I ran r2SCAN calculations in GPAW 26.7.0 for 9 selenium vacancies. The table gives their defect formation energy and maximum gap near the Fermi level.

```
crystal,crystal structure,defect,defect formation energy (eV),max. gap near the Fermi level (eV)
ZrSe2,P2_1/c,"Se vacancy (4-fold site), cell of 23 atoms",1.14,0.86
CdSe,wurtzite,"Se vacancy, cell of 35 atoms",1.78,1.64
CdCu2GeSe4,I-42m,"Se vacancy, cell of 31 atoms",2.02,0.36
MgPbTeSe,R3m,"Se vacancy, cell of 27 atoms",2.88,0.96
Zn2Cd3TeSe4,Imm2,"Se vacancy (next to 3 Cd and 1 Zn), cell of 29 atoms",2.92,1.30
Cd2TeSe,C222,"Se vacancy (site 2 of 2), cell of 23 atoms",3.20,1.25
Zn2SeS,R3m,"Se vacancy, cell of 27 atoms",3.60,2.56
Rb2Li2SeS,P2_1/m,"Se vacancy, cell of 23 atoms",5.05,2.16
Sr3Te2Se,P-6m2,"Se vacancy, cell of 23 atoms",5.19,1.69
```

Crystals with a higher defect formation energy mostly have a larger maximum gap near the Fermi level as well. It is a tendency, not a strict rule. Against this, the Se vacancy in MgPbTeSe has a higher defect formation energy than the Se vacancy in CdSe (2.88 eV against 1.78 eV). Its maximum gap near the Fermi level, 0.96 eV, is smaller than that of the Se vacancy in CdSe, 1.64 eV. The defect energies refer to exchange of atoms with the pure elements. The defects themselves are neutral.